**Density and mean nearest-neighbour distance for a set of crystals of space group C2/m**

For 11 crystals of space group C2/m, the density and mean nearest-neighbour distance were calculated with PBE+D4, using CP2K 2026.2, and are collected in the table below. The mean atomic mass is not a result of the calculations. It follows directly from the chemical formula.

```
crystal	density (g/cm³)	mean nearest-neighbour distance (Å)	mean atomic mass (u)
GaInO3	6.090	1.921	46.51
GaBiO3	7.979	2.047	65.34
K4LiInF8	2.985	2.247	30.72
As2S3	4.016	2.400	49.20
Sb2S3	4.744	2.549	67.94
LiBiCl4	3.850	2.635	59.62
Sb2Se3	6.023	2.691	96.09
As2Te3	6.293	2.763	106.53
NaAg4Cl5	4.877	2.770	63.17
InCuTe2	7.341	2.841	108.39
Sb2Te3	6.542	2.903	125.26
```

The largest mean nearest-neighbour distance belongs to Sb2Te3, at 2.903 Å. The smallest mean nearest-neighbour distance belongs to GaInO3, at 1.921 Å. As a tendency, a larger mean nearest-neighbour distance goes with a higher mean atomic mass. A few crystals may depart from it. Not every pair follows the tendency. As2S3 has the larger mean nearest-neighbour distance (2.400 Å, compared with 2.047 Å for GaBiO3), yet its mean atomic mass is lower (49.20 u, compared with 65.34 u). As2Te3 and NaAg4Cl5 almost share a mean nearest-neighbour distance (2.763 Å, 2.770 Å), while their mean atomic mass values, 106.53 u and 63.17 u, lie clearly apart. Along the series Sb2S3 2.549 Å, Sb2Se3 2.691 Å, Sb2Te3 2.903 Å, where one element moves down its group, the mean nearest-neighbour distance rises at each step.